## Table of elastic constant C11 and isotopically pure lattice thermal conductivity at 300 K for crystals that contain gallium

Listed below are 9 crystals that contain gallium with their elastic constant C11 and isotopically pure lattice thermal conductivity at 300 K, all calculated in VASP with PBEsol.

| crystal | structure | C11 (GPa) | lattice thermal conductivity at 300 K, single isotopes (W/(m K)) |
|---|---|---|---|
| ScAl2GaN4 | P-42m | 238.52 | 65 |
| GaAl3As4 | I-42m | 108.06 | 39 |
| GaAl3As4 | P-43m | 108.06 | 39 |
| Al2GaIn2P5 | R3m | 136.87 | 28 |
| MgGa2O4 | spinel | 236.37 | 21 |
| AlGa2InSb4 | P3m1 | 83.32 | 12 |
| AlGaIn2Sb4 | R3m | 81.83 | 11 |
| Al2GaIn2Sb5 | R3m | 84.13 | 11 |
| Ga2CdS4 | I-4 | 60.17 | 7 |

ScAl2GaN4 has the highest isotopically pure lattice thermal conductivity at 300 K in the table (65 W/(m K)). The lowest belongs to Ga2CdS4 (7 W/(m K)). Crystals with a higher elastic constant C11 tend to have a higher isotopically pure lattice thermal conductivity at 300 K, though not in every case.

One exception is MgGa2O4. It has a higher elastic constant C11 than GaAl3As4 (I-42m), 236.37 GPa against 108.06 GPa, but a lower isotopically pure lattice thermal conductivity at 300 K, 21 W/(m K) against 39 W/(m K). A mean isotopically pure lattice thermal conductivity at 300 K of 11 W/(m K) holds for the 3 crystals that contain antimony, and one of 33 W/(m K) for the others. With almost equal elastic constant C11, 238.52 GPa for ScAl2GaN4 and 236.37 GPa for MgGa2O4, the two differ clearly in isotopically pure lattice thermal conductivity at 300 K: 65 W/(m K) against 21 W/(m K).